# Calculated bulk modulus and volume per atom of crystals that contain indium

We calculate bulk modulus and volume per atom for 10 crystals that contain indium with PET-MAD-S 1.6, using UPET, and list them below.

| crystal | structure | bulk modulus (GPa) | volume per atom (Å³) |
|---|---|---|---|
| Sc3In5N8 | Cmm2 | 135.96 | 15.2 |
| Y6AlInN8 | C2/m | 159.02 | 13.6 |
| MgIn4CuS8 | F-43m | 72.45 | 21.7 |
| In4SbP2N | Cm | 68.05 | 24.6 |
| InCu2Ag | P4/mmm | 103.05 | 15.3 |
| AlGaIn6N8 | Pm | 148.46 | 14.3 |
| Al3GaInSb5 | Cm | 48.55 | 30.4 |
| Mg5AlIn | C2/m | 44.58 | 22.0 |
| YV2InO8 | I-4 | 156.59 | 11.4 |
| Ba4Mg2In2SiGe3 | Fmm2 | 38.11 | 31.1 |

As a rule, where the volume per atom is larger, the bulk modulus is lower. Not every pair follows the rule. The volume per atom of Y6AlInN8 is larger than that of YV2InO8, 13.6 Å³ against 11.4 Å³, yet its bulk modulus, 159.02 GPa, is higher than that of YV2InO8, 156.59 GPa. At the top in bulk modulus stands Y6AlInN8 with 159.02 GPa, at the bottom Ba4Mg2In2SiGe3 with 38.11 GPa. These calculations do not show whether all of these crystals can be made. Some exist only on paper.